### Crystals that contain beryllium compared by density, band gap and mean nearest-neighbour distance

For 8 crystals that contain beryllium, we calculated density, band gap and mean nearest-neighbour distance with r2SCAN0, using VASP. The results are given in the following table. Only the mean atomic mass is not a calculated quantity here. It is fixed by the formula.

```json
[
  {"crystal": "BeO", "structure": "zinc blende", "density (g/cm³)": 3.08, "band gap (eV)": 10.03, "mean nearest-neighbour distance (Å)": 1.636, "mean atomic mass (u)": 13},
  {"crystal": "BeO", "structure": "rock salt", "density (g/cm³)": 3.56, "band gap (eV)": 11.92, "mean nearest-neighbour distance (Å)": 1.800, "mean atomic mass (u)": 13},
  {"crystal": "BeS", "structure": "zinc blende", "density (g/cm³)": 2.38, "band gap (eV)": 5.03, "mean nearest-neighbour distance (Å)": 2.103, "mean atomic mass (u)": 21},
  {"crystal": "BeAg2SnS4", "structure": "I-42m", "density (g/cm³)": 4.66, "band gap (eV)": 2.53, "mean nearest-neighbour distance (Å)": 2.273, "mean atomic mass (u)": 59},
  {"crystal": "HfBeAg2S4", "structure": "I-42m", "density (g/cm³)": 5.21, "band gap (eV)": 3.87, "mean nearest-neighbour distance (Å)": 2.276, "mean atomic mass (u)": 66},
  {"crystal": "MgZn2BeTe4", "structure": "P3m1", "density (g/cm³)": 5.00, "band gap (eV)": 3.60, "mean nearest-neighbour distance (Å)": 2.587, "mean atomic mass (u)": 84},
  {"crystal": "MgBeHg2Te4", "structure": "P3m1", "density (g/cm³)": 6.28, "band gap (eV)": 1.87, "mean nearest-neighbour distance (Å)": 2.670, "mean atomic mass (u)": 118},
  {"crystal": "MgBeCd2Te4", "structure": "P3m1", "density (g/cm³)": 5.10, "band gap (eV)": 3.06, "mean nearest-neighbour distance (Å)": 2.670, "mean atomic mass (u)": 96}
]
```

The band gap ranges from 1.87 eV for MgBeHg2Te4 to 11.92 eV for BeO (rock salt). The mean atomic mass and the band gap tend to move in opposite directions: a higher mean atomic mass usually comes with a smaller band gap. Against this trend, MgZn2BeTe4 has a higher mean atomic mass than BeAg2SnS4 (84 u versus 59 u), and still the band gap of MgZn2BeTe4 is larger: 3.60 eV against 2.53 eV. The 3 crystals that contain tellurium have a mean band gap of 2.84 eV, the others one of 6.68 eV.